Calculated effective electron mass and band gap of crystals that contain nitrogen

The table lists the effective electron mass and band gap of 12 crystals that contain nitrogen, which we calculate with PBE in VASP 6.6.1. The structures come from a prior relaxation with PBEsol. Only the mean atomic mass derives from the formula itself, not from the calculations.

```
crystal	structure	electron mass (mₑ)	mean atomic mass (u)	band gap (eV)
GaInN2	Cm	0.071	53	0.504
Sn3N4	I-43d	0.100	59	0.340
InBN2	R3m	0.176	38	0.857
AlGa5N6	R3	0.200	38	2.300
Al2InN3	Cmc2_1	0.254	35	2.308
Y2ScGaN4	C2/m	0.285	44	0.624
HfGe2N4	Pm	0.290	54	1.598
Si3Ge3N8	C2	0.367	30	2.970
Si3N4	P6_3/m	0.502	20	4.309
Ti2N2O	Cmc2_1	0.932	28	2.145
Hf5SiN8	I-4	2.035	74	1.816
Zr5SiN8	I-4	2.269	43	1.608
```

The band gap ranges from 0.340 eV for Sn3N4 to 4.309 eV for Si3N4. In most cases, the crystal with the larger band gap has the lower mean atomic mass. The tendency does not hold for Hf5SiN8 and Y2ScGaN4. With a band gap of 1.816 eV, Hf5SiN8 exceeds Y2ScGaN4 (0.624 eV) in this respect, but its mean atomic mass of 74 u is higher than that of Y2ScGaN4, which is 44 u. Averaged over the 4 crystals that contain silicon, the band gap is 2.676 eV, compared with 1.335 eV for the rest.